MACE-MPA-0 calculations in MACE supply the mean nearest-neighbour distance and surface energy for the 12 films that contain tantalum of this table.

```json
[
  {"crystal": "Ta2NbN3(010)", "crystal structure": "Amm2", "film": "8.8 Å", "mean nearest-neighbour distance (Å)": 2.14, "surface energy (J/m²)": 2.6},
  {"crystal": "Na2TaNbO6(11-20)", "crystal structure": "R-3", "film": "11.1 Å", "mean nearest-neighbour distance (Å)": 1.98, "surface energy (J/m²)": 0.9},
  {"crystal": "TaC(001)", "crystal structure": "rock salt", "film": "8.9 Å", "mean nearest-neighbour distance (Å)": 2.16, "surface energy (J/m²)": 1.9},
  {"crystal": "TaP(11-20)", "crystal structure": "WC type", "film": "16.4 Å", "mean nearest-neighbour distance (Å)": 2.51, "surface energy (J/m²)": 2.0},
  {"crystal": "LuTaO4(001)", "crystal structure": "P2/c", "film": "5.2 Å", "mean nearest-neighbour distance (Å)": 1.93, "surface energy (J/m²)": 1.2},
  {"crystal": "TiTaAl4(010)", "crystal structure": "Amm2", "film": "5.9 Å", "mean nearest-neighbour distance (Å)": 2.73, "surface energy (J/m²)": 1.8},
  {"crystal": "TaP4(101)", "crystal structure": "P4/mmm", "film": "10.8 Å", "mean nearest-neighbour distance (Å)": 2.26, "surface energy (J/m²)": 0.9},
  {"crystal": "HfTaC2(11-20)", "crystal structure": "R-3m", "film": "6.4 Å", "mean nearest-neighbour distance (Å)": 2.12, "surface energy (J/m²)": 3.0},
  {"crystal": "TaNb2Al9(001)", "crystal structure": "Immm", "film": "11.5 Å", "mean nearest-neighbour distance (Å)": 2.67, "surface energy (J/m²)": 2.0},
  {"crystal": "TaN(10-10)", "crystal structure": "P-62m", "film": "10.5 Å", "mean nearest-neighbour distance (Å)": 2.00, "surface energy (J/m²)": 2.7},
  {"crystal": "TaFeP(010)", "crystal structure": "Pnma", "film": "7.1 Å", "mean nearest-neighbour distance (Å)": 2.33, "surface energy (J/m²)": 2.5},
  {"crystal": "TiTa(110)", "crystal structure": "CsCl type", "film": "9.3 Å", "mean nearest-neighbour distance (Å)": 2.76, "surface energy (J/m²)": 1.7}
]
```

With almost equal mean nearest-neighbour distance, 1.98 Å for Na2TaNbO6(11-20) and 2.00 Å for TaN(10-10), the two differ clearly in surface energy: 0.9 J/m² against 2.7 J/m². In this table, the mean nearest-neighbour distance and the surface energy show no clear relation.